**Calculated formation energy, density of states near the Fermi level and volume per atom for crystals that contain carbon**

The following 10 crystals that contain carbon were calculated with PBEsol in VASP. The table gives their formation energy, density of states near the Fermi level and volume per atom. No calculation is needed for the mean atomic mass, which is fixed by the formula.

| crystal | structure | formation energy (eV/atom) | DOS within 0.2 eV of the Fermi level (states/eV per atom) | volume per atom (Å³) | mean atomic mass (u) |
|---|---|---|---|---|---|
| LiAgB2C2 | P-3m1 | 0.01 | 0.0 | 8.590 | 26.74 |
| Ti2V2WC5 | R-3m | −0.60 | 0.3 | 9.484 | 44.15 |
| Ge3C | Pmn2_1 | 0.42 | 0.1 | 16.783 | 57.48 |
| HfTi3CN | Amm2 | −1.06 | 0.6 | 13.209 | 58.02 |
| HfVCN | I-4m2 | −1.09 | 0.4 | 10.402 | 63.86 |
| ZrNbW2C4 | C2/m | −0.38 | 0.3 | 10.970 | 74.98 |
| WMoC2 | R-3m | 0.14 | 0.6 | 10.237 | 75.95 |
| Zr2TaC | P6_3/mmc | −0.32 | 0.9 | 16.826 | 93.85 |
| Hf5MoC4 | P-3m1 | −0.60 | 0.4 | 14.376 | 103.64 |
| Ge2SnPb2C | I-4m2 | 0.71 | 0.3 | 25.944 | 115.06 |

In general, a higher mean atomic mass goes with a larger volume per atom in this table. Compare WMoC2 and Ge3C: the mean atomic mass is 75.95 u for WMoC2 and 57.48 u for Ge3C, so WMoC2 has the higher mean atomic mass. Its volume per atom is nevertheless smaller, at 10.237 Å³ against 16.783 Å³. Averaged over the 3 crystals that contain tungsten, the volume per atom is 10.230 Å³. For the rest of the table the mean is 15.161 Å³.